**Films with (110) faces compared by surface energy and work function**

We calculated the surface energy and work function of 9 films with (110) faces with r2SCAN+D3(BJ) in the unnamed code, and the table summarizes the results.

```
crystal          crystal structure    film  surface energy (J/m²)  work function (eV)
Hf2AlPt2Sb(110)              I-42d   8.8 Å                   2.22               4.111
Hf2InPt2Sb(110)              I-42d   6.7 Å                   2.13               4.359
Ti4Al5Ag(110)               P4/mmm   6.0 Å                   2.03               4.180
IrO2(110)                   rutile   6.3 Å                   1.97               5.987
HfCd(110)                   P4/nmm   6.4 Å                   1.84               3.800
AuO(110)                    P2_1/c  10.9 Å                   1.36               6.445
LiAl(110)                    Fd-3m   6.7 Å                   0.99               4.136
LiAg(110)                CsCl type   4.4 Å                   0.92               3.289
InAu3Sb2(110)               I4/mmm   8.4 Å                   0.65               4.375
```

The surface energy is highest for Hf2AlPt2Sb(110) (2.22 J/m²) and lowest for InAu3Sb2(110) (0.65 J/m²). In this table there is no clear relation between the work function and the surface energy. Of the crystals in the table, 3 contain hafnium. Their mean surface energy is 2.06 J/m², while the others average 1.32 J/m².